**Crystals that contain oxygen: band gap and effective hole mass**

This table summarizes calculated values of band gap and effective hole mass for 10 crystals that contain oxygen. Each value comes from PBE, as implemented in VASP 6.6.1.

```
crystal             band gap (eV)  hole mass (mₑ)
ZrIn2SnO6 (R32)             1.261            1.86
LaAl2AsO6 (R32)             1.116            1.89
AlGaTeO6 (P-42_1m)          1.257            1.42
Hf3TiO8 (Pmm2)              2.612            1.70
ZrTi2SnO8 (Imm2)            1.790            2.11
ZnCdC2O6 (R-3)              3.056            1.81
LiTa2AgO6 (Cmmm)            1.650            0.90
NaAgO (I4/mmm)              1.266            3.57
Cd2P2O7 (C2/m)              2.870            1.64
Nb2O5 (Pmm2)                1.366            1.97
```

The band gap ranges from 1.116 eV for LaAl2AsO6 to 3.056 eV for ZnCdC2O6. Knowing the effective hole mass of a crystal in this set says little about its band gap.